For 19 crystals of space group I-4m2 that contain nitrogen I have put together the density, mean nearest-neighbour distance and band gap below. None of these numbers are measured. They come from LDA calculations run in CP2K.

\begin{tabular}{lrrr}
\hline
crystal & density (g/cm³) & mean nearest-neighbour distance (Å) & band gap (eV) \\
\hline
Al2InAs2N & 4.953 & 2.24 & 0.0 \\
AlGa2P2N & 4.035 & 2.18 & 0.6 \\
Mg4SbI2N & 4.337 & 2.51 & 0.0 \\
Sc2AlN3 & 3.497 & 1.99 & 1.9 \\
B3PN2 & 3.399 & 1.66 & 1.2 \\
Mg4SbNCl2 & 3.291 & 2.40 & 0.4 \\
AlGaPN & 4.653 & 2.28 & 0.0 \\
Ti4CN & 4.865 & 2.04 & 0.0 \\
In3P2N & 5.467 & 2.36 & 0.0 \\
Al2GaN3 & 4.363 & 1.89 & 3.2 \\
YSc2InN4 & 6.013 & 2.22 & 0.6 \\
La3Ti2N3O4 & 6.666 & 2.12 & 0.9 \\
AlB2N3 & 3.538 & 1.63 & 3.1 \\
TiMoN & 7.639 & 2.06 & 0.0 \\
AlGa2N3 & 5.310 & 1.91 & 2.6 \\
Sc2InN3 & 4.780 & 2.09 & 2.0 \\
AlIn2SbN2 & 6.319 & 2.19 & 0.0 \\
Al2InN3 & 4.986 & 1.93 & 1.9 \\
Al3P2N & 2.702 & 2.15 & 0.9 \\
\hline
\end{tabular}

There is a tendency for a larger mean nearest-neighbour distance to go with a smaller band gap. It is a tendency, not a strict rule. An example that does not fit is YSc2InN4, whose mean nearest-neighbour distance of 2.22 Å is larger than the 2.04 Å of Ti4CN, while its band gap, at 0.6 eV, is larger than the 0.0 eV of Ti4CN. Another pair that does not fit is AlGa2P2N and TiMoN. Although AlGa2P2N has the larger mean nearest-neighbour distance, at 2.18 Å versus 2.06 Å, its band gap is larger: 0.6 eV against 0.0 eV for TiMoN. With a mean nearest-neighbour distance of 1.66 Å, B3PN2 is very close to AlB2N3 at 1.63 Å. Even so, the band gap of B3PN2 is 1.2 eV, clearly apart from the 3.1 eV of AlB2N3.

Volumes from LDA usually come out slightly smaller than measured, so the densities are slightly too high. These calculations say nothing about whether every one of these crystals can be synthesised, and some exist only on paper.